## Table of formation energy, volume per atom, density and minimum direct gap for crystals that contain aluminium

Here you find 8 crystals that contain aluminium. For each of them, the formation energy, volume per atom, density and minimum direct gap were calculated with PBE+D3 in GPAW 26.7.0, and the table shows the results.

| crystal | formation energy (eV/atom) | volume per atom (Å³) | density (g/cm³) | minimum direct gap (eV) |
|---|---|---|---|---|
| AlIn2As3 (P3m1) | -0.31 | 26.772 | 4.98 | 0.163 |
| Al2SbAs (P3m1) | -0.28 | 26.261 | 3.96 | 0.538 |
| Al2SbP (P-4m2) | -0.33 | 24.709 | 3.47 | 0.641 |
| Al3SbAs2 (P3m1) | -0.34 | 25.212 | 3.87 | 0.706 |
| Al3SbP2 (P3m1) | -0.41 | 23.300 | 3.14 | 0.772 |
| AlGaTe2 (P3m1) | -0.37 | 31.297 | 4.67 | 0.913 |
| Al2GaAs3 (I-4m2) | -0.44 | 23.282 | 4.14 | 1.212 |
| AlGa4P5 (Imm2) | -0.47 | 20.863 | 3.67 | 1.772 |

In most cases, the crystals whose minimum direct gap is larger are those whose formation energy is lower. One exception is Al2SbAs, whose minimum direct gap of 0.538 eV is larger than the 0.163 eV of AlIn2As3, whilst its formation energy, -0.28 eV/atom, is higher than -0.31 eV/atom.